### Calculated distance to the site's neighbours and gap between filled and empty levels for cerium-doped crystals

Listed here are 7 cerium-doped crystals together with their distance to the site's neighbours and gap between filled and empty levels. The values come from PBEsol calculations run in the unnamed code.

```
crystal  crystal structure                      defect  mean distance to neighbours (Å)  gap between filled and empty levels (eV)
Al2O3                 R-3c  Ce-doped, cell of 40 atoms                           2.3053                                     0.224
HfO2                P2_1/c  Ce-doped, cell of 24 atoms                           2.2601                                     2.069
SrTiO3    cubic perovskite  Ce-doped, cell of 40 atoms                           2.1148                                     1.824
Ta2O5                 C2/c  Ce-doped, cell of 42 atoms                           2.2218                                     0.000
ZrO2                P2_1/c  Ce-doped, cell of 24 atoms                           2.2623                                     2.111
CaF2              fluorite  Ce-doped, cell of 24 atoms                           2.4427                                     0.000
TiO2              P4_2/mnm  Ce-doped, cell of 24 atoms                           2.1986                                     1.848
```

The distance to the site's neighbours ranges from 2.1148 Å for Ce-doped SrTiO3 to 2.4427 Å for Ce-doped CaF2. No clear trend links the distance to the site's neighbours to the gap between filled and empty levels in the data shown.